## Computed elastic constant C12, formation energy, density and longitudinal speed of sound for crystals of three elements

For 8 crystals of three elements, the elastic constant C12, formation energy, density and longitudinal speed of sound have been calculated with SevenNet-l3i5, using SevenNet 0.13.0. The results are collected in the table below.

\begin{tabular}{lrrrrr}
\hline
crystal & structure & C12 (GPa) & formation energy (eV/atom) & density (g/cm³) & longitudinal speed of sound (km/s) \\
\hline
SrCa2N2 & P-3m1 & 52.6 & -0.69 & 3.4 & 5.4 \\
YPO4 & I4\_1/amd & 31.1 & -3.03 & 4.1 & 7.1 \\
CdSiSb2 & I-42d & 35.7 & 0.06 & 5.1 & 3.4 \\
GaInSe2 & P4/mmm & 39.9 & -0.38 & 5.9 & 3.5 \\
AlIrO4 & I4\_1md & 75.6 & -1.65 & 7.8 & 7.0 \\
TiCo4Mo & F-43m & 204.1 & -0.23 & 8.6 & 6.6 \\
LuCo4P2 & P4\_2/mnm & 158.2 & -0.80 & 9.1 & 5.6 \\
Co3Ni2Pd5 & P3m1 & 158.1 & 0.07 & 10.2 & 5.1 \\
\hline
\end{tabular}

The highest elastic constant C12 in the table belongs to TiCo4Mo (204.1 GPa), the lowest to YPO4 (31.1 GPa). A higher elastic constant C12 is, for the most part, accompanied by a higher density. SrCa2N2 and CdSiSb2 form an exception: the higher elastic constant C12 belongs to SrCa2N2 (52.6 GPa, compared with 35.7 GPa), whereas its density (3.4 g/cm³) is lower than that of CdSiSb2 (5.1 g/cm³). A further exception is found for TiCo4Mo and Co3Ni2Pd5. The elastic constant C12 of TiCo4Mo is higher (204.1 GPa against 158.1 GPa), yet its density is lower than that of Co3Ni2Pd5 (8.6 g/cm³ against 10.2 g/cm³). A distinction can be drawn between the 3 crystals that contain cobalt, with a mean elastic constant C12 of 173.5 GPa, and the rest, with 47.0 GPa.